What follows is a table of formation energy and band gap for 12 crystals that contain chlorine, computed with PBE in VASP 6.6.1. The column for mean atomic mass doesn't depend on the calculations at all, only on the formula.

```
crystal      structure  formation energy (eV/atom)  band gap (eV)  mean atomic mass (u)
Rb2HfI3Cl3        Fmm2                      −1.675            2.4                 92.94
KCl          CsCl type                      −1.904            4.8                 37.27
Zr2Pb2N3Cl3       Pmm2                      −0.652            0.0                 74.52
K2PtCl6          Fm-3m                      −1.245            1.8                 54.00
Na2TiCl6         Fm-3m                      −1.626            2.0                 34.06
BaMgCl2F2         R-3m                      −2.462            2.6                 45.09
Cs2CuAsCl6       Fm-3m                      −1.194            0.5                 61.70
CaSbCl            Fmmm                      −1.284            0.0                 65.76
MgCuPCl           Pmm2                      −0.539            0.0                 38.57
Cs2InAgCl6       Fm-3m                      −1.414            1.0                 70.12
BaCu2PCl          I4mm                      −0.820            0.0                 66.17
Li6S2ICl        P4/mmm                      −1.327            3.7                 26.81
```

Of all entries, MgCuPCl shows the highest formation energy, −0.539 eV/atom, and BaMgCl2F2 the lowest, −2.462 eV/atom. There is a tendency for band gap and formation energy to move in opposite directions: where the band gap is larger, the formation energy is usually lower. An exception shows up with Cs2CuAsCl6, whose band gap of 0.5 eV is larger than that of CaSbCl (0.0 eV). Its formation energy, −1.194 eV/atom, is nonetheless higher than the −1.284 eV/atom of CaSbCl.